Here 14 point defects in crystals that contain arsenic are set out with their maximum shift of a host atom and defect formation energy. None of these figures is measured: each was computed with PBEsol in Quantum ESPRESSO 7.5.

| crystal | crystal structure | defect | max. shift of a host atom (Å) | defect formation energy (eV) |
|---|---|---|---|---|
| Al3InAs3P | Amm2 | As vacancy (next to 3 Al and 1 In), cell of 31 atoms | 0.83 | 3.310 |
| NiRhAs | P4/nmm | Rh-on-Ni antisite, cell of 24 atoms | 0.06 | 0.350 |
| Al2AsP | P-4m2 | Al vacancy, cell of 31 atoms | 0.26 | 4.567 |
| GaIn2As3 | I-4m2 | Ga vacancy, cell of 29 atoms | 0.28 | 3.206 |
| In5Sb2As3 | R3m | In vacancy (site 1 of 5), cell of 29 atoms | 2.31 | 2.025 |
| Li2Fe2AsP | Cmm2 | Fe-on-P antisite, +1% biaxial strain in the (110) plane, cell of 24 atoms | 0.16 | 4.070 |
| NaZnAs | P4/nmm | Na-on-As antisite, +2.25% biaxial strain in the (001) plane, cell of 24 atoms | 0.52 | 2.623 |
| AlIn3As2P2 | Pm | Al-on-In antisite (site 3 of 3), cell of 32 atoms | 0.14 | −0.545 |
| Sr2AsF | P4/mmm | As vacancy, −3% biaxial strain in the (001) plane, cell of 31 atoms | 0.07 | 3.779 |
| AlInAsP | R3m | As-on-In antisite, cell of 28 atoms | 0.10 | 1.736 |
| InAs | wurtzite | O interstitial, cell of 37 atoms | 0.46 | −0.822 |
| Al4SbAs2P | Pm | Al vacancy (next to 3 As and 1 Sb), cell of 31 atoms | 0.81 | 2.797 |
| Na2Mn2SbAs | P4mm | Sb vacancy, cell of 23 atoms | 0.26 | 2.807 |
| Al6GaSb2As5 | R3m | Cu interstitial, cell of 43 atoms | 0.12 | 1.423 |

The highest defect formation energy in the table belongs to the Al vacancy in Al2AsP, at 4.567 eV, and the lowest to the O interstitial in InAs, at −0.822 eV. The maximum shift of a host atom does not follow the defect formation energy in any obvious way here. All defects are taken as neutral, with energies referred to atoms exchanged with the pure elements.